Films with (11-20) faces, calculated density of states near the Fermi level and work function

The table lists the density of states near the Fermi level and work function of 15 films with (11-20) faces, calculated with WC in Quantum ESPRESSO. All calculations use structures relaxed earlier with PBEsol.

| crystal | crystal structure | film | DOS within 0.2 eV of the Fermi level (states/eV per atom) | work function (eV) |
|---|---|---|---|---|
| Cs2TiPCl(11-20) | P-6m2 | 8.5 Å | 0.5 | 1.94 |
| Ca2N(11-20) | R-3m | 8.9 Å | 0.3 | 2.34 |
| NaMoO2(11-20) | R-3m | 8.5 Å | 0.4 | 2.42 |
| YB2(11-20) | – | 10 Å, Y at the surface | 0.5 | 3.01 |
| Zr2CN(11-20) | R-3m | 9.8 Å | 0.4 | 3.10 |
| LuScPCl(11-20) | R3m | 7.6 Å | 0.6 | 3.17 |
| ZrHf(11-20) | WC type | 4.8 Å | 1.3 | 3.38 |
| TaNbC(11-20) | P3m1 | 9.3 Å | 0.6 | 3.53 |
| TiN(11-20) | WC type | 10.1 Å | 0.7 | 3.65 |
| LaHg2(11-20) | P6/mmm | 12.5 Å | 0.9 | 3.90 |
| TaP(11-20) | WC type | 11.5 Å | 0.4 | 4.22 |
| Y2HfB6(11-20) | – | 10 Å, Hf at the surface | 0.6 | 4.24 |
| Al3Cd2B10(11-20) | – | 8 Å, Cd at the surface | 0.2 | 4.37 |
| MoP(11-20) | WC type | 11.2 Å | 0.7 | 4.62 |
| AlB2(11-20) | – | 8 Å, Al at the surface | 0.2 | 4.92 |

Knowing the density of states near the Fermi level says little here about the work function. The work function ranges from 1.94 eV for Cs2TiPCl(11-20) to 4.92 eV for AlB2(11-20). Crystals that contain boron (4 in the table) average 4.13 eV in work function, the remaining ones 3.30 eV.